Reading a table of electron affinity, ionisation energy and band gap for films that contain tin

Each row of the table is one of 9 films that contain tin, and the columns give the electron affinity, ionisation energy and band gap. These values were obtained by calculation with PBE in GPAW. The geometry of each crystal comes from an earlier relaxation with PBEsol, a separate method.

```
crystal	crystal structure	film	electron affinity (eV)	ionisation energy (eV)	band gap (eV)
BaSnS2(010)	P2_1/c	12.0 Å	1.95	3.71	1.77
SnPb3Te2Se2(100)	C2/m	21.6 Å	3.64	3.86	0.22
Ge2Sn(11-20)	P3m1	6.3 Å, H-capped	3.41	4.50	1.08
NaSnSb(10-10)	P6_3mc	3.7 Å	3.94	4.51	0.57
MgSnO2(010)	P2_1/m	3.5 Å	2.98	4.69	1.71
Si2GeSnC2(010)	Cm	6.9 Å	4.44	4.70	0.26
GeSn(001)	Pmma	6.2 Å, H-capped	4.21	4.90	0.70
Cd2SnO4(010)	–	10 Å, Cd at the surface	5.21	5.87	0.67
SnS2(110)	I-42d	10.2 Å	4.94	6.48	1.54
```

There is a tendency here, though not a strict law. A higher ionisation energy generally goes with a larger electron affinity. Not every pair follows this rule. MgSnO2(010) has a higher ionisation energy than SnPb3Te2Se2(100) (4.69 eV against 3.86 eV), yet its electron affinity is smaller: 2.98 eV against 3.64 eV. For electron affinity, the table runs from 1.95 eV for BaSnS2(010) up to 5.21 eV for Cd2SnO4(010).